Point defects in crystals that contain cobalt and their density of states near the Fermi level, maximum atomic spin moment, distance to the site's neighbours and change in volume per atom

The table below gives the density of states near the Fermi level, maximum atomic spin moment, distance to the site's neighbours and change in volume per atom of 11 point defects in crystals that contain cobalt. All values come from r2SCAN calculations carried out in the unnamed code.

```
crystal	crystal structure	defect	DOS within 0.4 eV of the Fermi level (states/eV per atom)	max. spin moment of an atom (μB)	mean distance to neighbours (Å)	change in volume (%)
TiAlCo2	Heusler	Ge-doped, cell of 32 atoms	0.33	0.9	2.5106	0.066
Co2Si	Pnma	Cu-doped, cell of 24 atoms	0.57	1.1	2.5314	0.827
Sc5Co4Ni	P4/mmm	Ru-doped, cell of 40 atoms	0.45	1.2	2.7348	0.262
Co2B	I4/mcm	P-doped, cell of 24 atoms	0.70	1.5	2.2028	2.851
Co3Si	P6_3/mmc	Sn-doped, cell of 24 atoms	0.94	1.5	2.5796	8.679
Co	fcc	W-doped, cell of 27 atoms	0.78	2.0	2.5287	1.632
FeCo3	P4/mmm	Pt-doped, cell of 32 atoms	0.75	2.9	2.5319	1.758
Co5Ni4	I4/mmm	Fe-doped, cell of 27 atoms	0.94	3.0	2.4802	0.413
CoNiB	Ima2	12.5% Mn	0.67	3.1	2.4756	1.167
FeCo2Si	Heusler	Cr-doped, cell of 32 atoms	0.23	3.1	2.4660	-0.077
Fe6Co6NiPt	P4mm	16.7% Ru	0.64	3.1	2.7292	1.733
```

The table shows a general tendency for the density of states near the Fermi level to rise as the change in volume per atom rises. One exception concerns Fe6Co6NiPt with 16.7% Ru and Fe-doped Co5Ni4: Fe6Co6NiPt with 16.7% Ru has the larger change in volume per atom, 1.733 % compared with 0.413 %, but its density of states near the Fermi level, 0.64 states/eV per atom, is lower than the 0.94 states/eV per atom of Fe-doped Co5Ni4. P-doped Co2B and W-doped Co form a further exception. P-doped Co2B has the larger change in volume per atom (2.851 % against 1.632 %), but its density of states near the Fermi level of 0.70 states/eV per atom is lower than the 0.78 states/eV per atom of W-doped Co.